### Table: band gaps of crystals of space group P1 that contain nitrogen

Calculated band gaps for 10 crystals of space group P1 that contain nitrogen are tabulated here. Method: PBE, program: GPAW. The mean atomic mass follows directly from the formula and is not a calculated value.

```
crystal        band gap (eV)  mean atomic mass (u)
ZrHfSi2N4O2             2.94                  41.4
Sc2AlIn3N6              1.67                  45.4
HfSi2PbN4O2             1.51                  53.0
Ta3Nb3P2N4              0.00                  78.3
MgZn3Si2Ge2N8           2.73                  33.4
In6Sb2As2PN             0.00                  93.9
Mg3ZnSi2Ge2N8           2.97                  28.2
HfSi2GeN4O2             3.72                  39.5
Mg3ZnGe2Sn2N8           1.39                  39.6
ZrSi4GeN8               2.33                  27.7
```

In most cases a larger band gap comes with a lower mean atomic mass. HfSi2GeN4O2 and ZrSi4GeN8 run against this: HfSi2GeN4O2 has the larger band gap (3.72 eV against 2.33 eV), yet its mean atomic mass is higher, 39.5 u against 27.7 u. Of the entries, 6 contain silicon. Their band gap averages 2.70 eV, that of the others 0.76 eV. Band gaps from PBE are usually smaller than measured ones. Caveat: the calculations say nothing on whether all these crystals can be made, and some are paper crystals only.